### Computed bulk modulus, maximum zone-centre phonon frequency without LO shift, lattice parameter a and Debye temperature for crystals with the rock-salt structure

The 6 crystals with the rock-salt structure in the table below were treated with GFN1-xTB in tblite 0.8.0, and their calculated bulk modulus, maximum zone-centre phonon frequency without LO shift, lattice parameter a and Debye temperature are listed.

```
crystal,bulk modulus (GPa),"max. phonon at Γ, no LO shift (cm⁻¹)",a (Å),elastic Debye temperature (K)
AgBr,54.8,65,5.8584,152
AgCl,63.2,126,5.5800,155
InP,99.5,237,5.4354,353
SiGe,109.8,167,5.2806,386
VC,214.6,434,4.1228,707
TiC,272.9,379,4.2797,816
```

Broadly speaking, the maximum zone-centre phonon frequency without LO shift and the lattice parameter a move in opposite directions: where the former is higher, the latter is usually smaller. InP and SiGe depart from this pattern: with 237 cm⁻¹ against 167 cm⁻¹, InP has the higher maximum zone-centre phonon frequency without LO shift, yet its lattice parameter a of 5.4354 Å is larger than the 5.2806 Å found for SiGe. Values of the maximum zone-centre phonon frequency without LO shift range from 65 cm⁻¹ for AgBr to 434 cm⁻¹ for VC.